For 6 crystals that contain tantalum, we collect here the longitudinal speed of sound, elastic constant C44 and bulk modulus as calculated with MACE-MPA-0 using MACE.

| crystal | longitudinal speed of sound (km/s) | C44 (GPa) | bulk modulus (GPa) |
|---|---|---|---|
| Ta2Nb2VC5 (R3m) | 7.67 | 223.4 | 332.56 |
| NaLiTa2O6 (R32) | 6.05 | 80.2 | 140.48 |
| TaNi2Si2 (I4/mmm) | 4.96 | 71.5 | 165.79 |
| TaHg3 (Cu3Au type) | 3.21 | 56.3 | 113.92 |
| Na2TaNbO6 (P4mm) | 6.41 | 45.2 | 134.16 |
| TaNb4N5 (I4/mmm) | 6.65 | 41.4 | 307.72 |

The highest bulk modulus in the table belongs to Ta2Nb2VC5 (332.56 GPa), and the lowest to TaHg3 (113.92 GPa). There is a general trend for the longitudinal speed of sound to be higher where the bulk modulus is higher. Not every crystal follows this pattern. Compare TaNi2Si2 and Na2TaNbO6, whose bulk modulus values are 165.79 GPa and 134.16 GPa, respectively. Although the bulk modulus of TaNi2Si2 is higher, its longitudinal speed of sound (4.96 km/s) is lower than that of Na2TaNbO6 (6.41 km/s).